# Minimum direct gap, mean nearest-neighbour distance and density for a set of crystals of three elements

Here we consider 8 crystals of three elements and report their minimum direct gap, mean nearest-neighbour distance and density, which were calculated at the r2SCAN+SOC level with the unnamed code.

\begin{tabular}{lrrr}
\hline
crystal & minimum direct gap (eV) & mean nearest-neighbour distance (Å) & density (g/cm³) \\
\hline
Ca3SiSe (P3m1) & 1.1 & 2.96 & 2.631 \\
Si2SnO6 (C222) & 4.0 & 1.64 & 3.101 \\
Li7TaO6 (R3) & 5.2 & 1.92 & 4.224 \\
InCuO2 (R-3m) & 1.1 & 1.92 & 6.389 \\
Cd2SnO4 (Pbam) & 1.1 & 2.13 & 7.623 \\
LiBiO2 (R-3m) & 1.5 & 2.37 & 7.661 \\
LaTaO4 (Pbca) & 3.2 & 2.03 & 7.673 \\
HfPbO3 (cubic perovskite) & 2.5 & 2.24 & 10.220 \\
\hline
\end{tabular}

The mean nearest-neighbour distance does not follow the density in any recognizable way across these crystals. Of all entries, HfPbO3 shows the highest density and Ca3SiSe the lowest.